Net spin moments per atom for a set of crystals that contain oxygen

For 10 crystals that contain oxygen, we calculated the net spin moments per atom with r2SCAN, using VASP. The results are collected in the table below. The crystal structures were relaxed beforehand with PBE+U, a different method from the one used for these values. Unlike the other columns, the mean atomic mass is simply worked out from the formula.

| crystal | net moment per atom (μB) | mean atomic mass (u) |
|---|---|---|
| Cs2Li3VO4 (Ibam) | 0.200 | 40 |
| Na2Co2O3 (P2_1/c) | 0.000 | 30 |
| Sr3VNiO7 (I4mm) | 0.078 | 40 |
| K6Na8Mn2O9 (P-3) | 0.400 | 27 |
| Ba3Cr2O7 (Cmce) | 0.002 | 52 |
| BaYMnO4 (Pnma) | 0.000 | 49 |
| Li3FeAs2O8 (C2/c) | 0.358 | 25 |
| Ba3Sr2Cr5O14 (P-3m1) | 0.000 | 45 |
| Ca2VAg3O6 (Fddd) | 0.000 | 46 |
| Li2CoCuO3 (P4_2/mnm) | 0.286 | 26 |

Averaged over the 3 crystals that contain lithium, the net spin moment per atom is 0.281 μB. For the rest it is 0.069 μB. In most cases, the crystal with the higher mean atomic mass has the smaller net spin moment per atom. Against the tendency, the net spin moment per atom of Ba3Cr2O7 is larger than that of Na2Co2O3 (0.002 μB against 0.000 μB), even though Ba3Cr2O7 has the higher mean atomic mass (52 u against 30 u).